Data on carbon-doped crystals: maximum gap near the Fermi level, change in volume per atom and distance to the site's neighbours

The following data cover 12 carbon-doped crystals. Their maximum gap near the Fermi level, change in volume per atom and distance to the site's neighbours were calculated with PBEsol, using GPAW 26.7.0.

```
crystal   crystal structure                                                               defect  max. gap near the Fermi level (eV)  change in volume (%)  mean distance to neighbours (Å)
ScInN2               P4/mmm                                            C-doped, cell of 32 atoms                                0.21                  0.51                            2.283
Si5Ge3                  R3m                                            C-doped, cell of 48 atoms                                0.29                 -2.48                            2.067
Si2GeN4                 R3m                                            C-doped, cell of 28 atoms                                1.51                  1.03                            1.930
Si3Ge                   R3m  C-doped, +1.5% biaxial strain in the (0001) plane, cell of 28 atoms                                0.30                 -2.44                            2.009
Ge3N4                 Fd-3m                                            C-doped, cell of 28 atoms                                1.34                  0.97                            1.993
AlN               rock salt                                            C-doped, cell of 32 atoms                                4.05                  1.06                            2.032
HfO2               P4_2/mnm                                            C-doped, cell of 24 atoms                                1.31                  1.59                            2.210
GaAs            zinc blende                                            C-doped, cell of 32 atoms                                0.46                 -3.76                            2.043
Si                     C2/m                                            C-doped, cell of 32 atoms                                0.23                 -3.96                            1.976
Zr3Si3N8                 R3                                            C-doped, cell of 28 atoms                                1.31                 -0.12                            2.125
VF2                P4_2/mnm   C-doped, +0.5% biaxial strain in the (001) plane, cell of 24 atoms                                0.41                 -2.21                            1.880
SiGe                   R-3m    C-doped, −1% biaxial strain in the (0001) plane, cell of 28 atoms                                0.39                 -2.31                            2.017
```

Of the crystals listed, C-doped AlN has the largest maximum gap near the Fermi level (4.05 eV) and C-doped ScInN2 the smallest maximum gap near the Fermi level (0.21 eV). Where the change in volume per atom is larger, the maximum gap near the Fermi level is generally larger too. The tendency does not hold for C-doped ScInN2 and C-doped GaAs. Here the crystal with the larger change in volume per atom, C-doped ScInN2 (0.51 % against -3.76 %), has the smaller maximum gap near the Fermi level (0.21 eV against 0.46 eV). Averaged over the 5 crystals that contain nitrogen, the maximum gap near the Fermi level is 1.68 eV. For the others the mean is 0.48 eV.